The table lists degrees of spin polarisation near the Fermi level for 6 crystals of space group Cmmm, calculated at the revTPSS level with VASP 6.6.1. Before these calculations, all structures had been relaxed with PBEsol. The mean atomic mass is not a calculated result but follows from the formula.

```
crystal  mean atomic mass (u)  degree of spin polarisation (%)
FeNi3                   57.98                            68.12
MgCuF4                  27.31                           100.00
NbVO4                   34.64                            79.64
CoAg                    83.40                            62.98
Co2NiPt                 92.91                            65.81
Co2NiPd                 70.74                            69.65
```

The degree of spin polarisation near the Fermi level of MgCuF4, 100.00 %, is the highest degree of spin polarisation near the Fermi level listed, while that of CoAg, 62.98 %, is the lowest degree of spin polarisation near the Fermi level. The degree of spin polarisation near the Fermi level tends to run against the mean atomic mass: a higher mean atomic mass usually comes with a lower degree of spin polarisation near the Fermi level. The tendency does not hold for Co2NiPt and CoAg. With a higher mean atomic mass (92.91 u against 83.40 u), Co2NiPt still has a higher degree of spin polarisation near the Fermi level (65.81 % against 62.98 %). For the 3 crystals that contain cobalt, the mean degree of spin polarisation near the Fermi level comes to 66.15 %, while the other crystals give 82.59 %.